**Computed minimum direct gap and ionisation energy of selected single layers**

The minimum direct gap and ionisation energy of 6 single layers were calculated with PBE, using VASP, and are collected in the table. Structural relaxation preceded the calculations and was carried out with LDA.

| crystal | minimum direct gap (eV) | ionisation energy (eV) |
|---|---|---|
| Hf3Se5S | 0.66 | 5.4 |
| ZrSeS | 0.68 | 5.7 |
| GeSe | 0.82 | 4.8 |
| GeBi2Te2S2 | 0.45 | 5.1 |
| GeS | 0.67 | 4.9 |
| FePS4 | 0.59 | 5.3 |

No clear relation between minimum direct gap and ionisation energy is apparent in this table. The smallest minimum direct gap in the table is that of GeBi2Te2S2 (0.45 eV), and the largest minimum direct gap is that of GeSe (0.82 eV). The 3 crystals that contain selenium have a mean minimum direct gap of 0.72 eV, the others one of 0.57 eV.